# A table of Young's modulus, transverse speed of sound, formation energy and volume per atom for crystals that contain sulfur

For 15 crystals that contain sulfur, the Young's modulus, transverse speed of sound, formation energy and volume per atom were computed with PBEsol in the unnamed plane-wave code, and the results appear in the table.

```
crystal        structure  Young's modulus (GPa)  transverse speed of sound (km/s)  formation energy (eV/atom)  volume per atom (Å³)
GaIn3Te2S4            Cm                  29.98                               1.6                     -0.4876                 29.60
AlGaTeS2              Cc                  48.01                               2.3                     -0.7179                 25.04
MgCd2Hg3S6            Cm                  45.53                               1.7                     -0.5472                 24.64
MgZn5Te3S3          P31m                  60.79                               2.2                     -0.5872                 24.09
ZnHg4S5            I-4m2                  49.74                               1.6                     -0.3129                 24.01
MgPb2SeS2          P-3m1                  79.27                               2.1                     -0.7956                 23.79
Zn3Ga3Sb2AsS3         Cm                  85.61                               2.6                     -0.4130                 22.98
Cd3Se2S             Immm                  87.35                               2.2                     -0.4990                 21.40
Sr2Sb2S3O2          C2/m                  67.20                               2.4                     -1.5970                 21.28
LiGaS2             I-42d                  56.19                               2.7                     -1.0515                 19.71
MgZnGeS4            Imma                  64.72                               2.6                     -0.6522                 19.35
Cu2HgSiS4          I-42m                  81.59                               2.4                     -0.4490                 18.76
BeCu3S4            P-43m                  84.41                               2.7                     -0.4262                 16.11
Lu2SO2              Ima2                 144.03                               2.5                     -3.0283                 16.03
Al2Cu2SO3             Pm                 108.81                               2.9                     -1.6033                 11.12
```

Among the 3 crystals that contain mercury, the transverse speed of sound averaged 1.9 km/s, against 2.4 km/s among the rest. Crystals with a higher transverse speed of sound mostly had a smaller volume per atom. The tendency did not hold for LiGaS2 and Lu2SO2. Although LiGaS2 had the higher transverse speed of sound, 2.7 km/s against 2.5 km/s, its volume per atom was larger (19.71 Å³ against 16.03 Å³). The expected order also failed to hold for AlGaTeS2 and ZnHg4S5. It was AlGaTeS2 that had the higher transverse speed of sound, 2.3 km/s against 1.6 km/s, but the volume per atom of AlGaTeS2 was larger, 25.04 Å³ against 24.01 Å³ for ZnHg4S5.